Calculated effective electron mass and mean nearest-neighbour distance for crystals of two elements

This page collects the calculated effective electron mass and mean nearest-neighbour distance of 7 crystals of two elements, obtained with PBE in GPAW. Unlike the other columns, the mean atomic mass is taken from the formula.

```
crystal    structure  electron mass (mₑ)  mean atomic mass (u)  mean nearest-neighbour distance (Å)
MnO2          P4_2nm               1.288                 28.98                               1.8768
Ge2O3         P2_1/c               0.932                 38.65                               1.9259
ZrO2        P4_2/nmc               0.805                 41.07                               2.0715
MgF2          rutile               0.526                 20.77                               2.0159
Ta2S5           Pbam               0.395                 74.60                               2.3050
Al2Te3            R3               0.158                 87.35                               2.6025
GaP      zinc blende               0.095                 50.35                               2.4005
```

At 2.6025 Å, the mean nearest-neighbour distance of Al2Te3 is the largest in the table. At 1.8768 Å, that of MnO2 is the smallest. Crystals with a larger mean nearest-neighbour distance mostly have a smaller effective electron mass. ZrO2 and MgF2 are an exception. With 2.0715 Å against 2.0159 Å, ZrO2 has the larger mean nearest-neighbour distance, yet its effective electron mass of 0.805 mₑ is larger than the 0.526 mₑ of MgF2.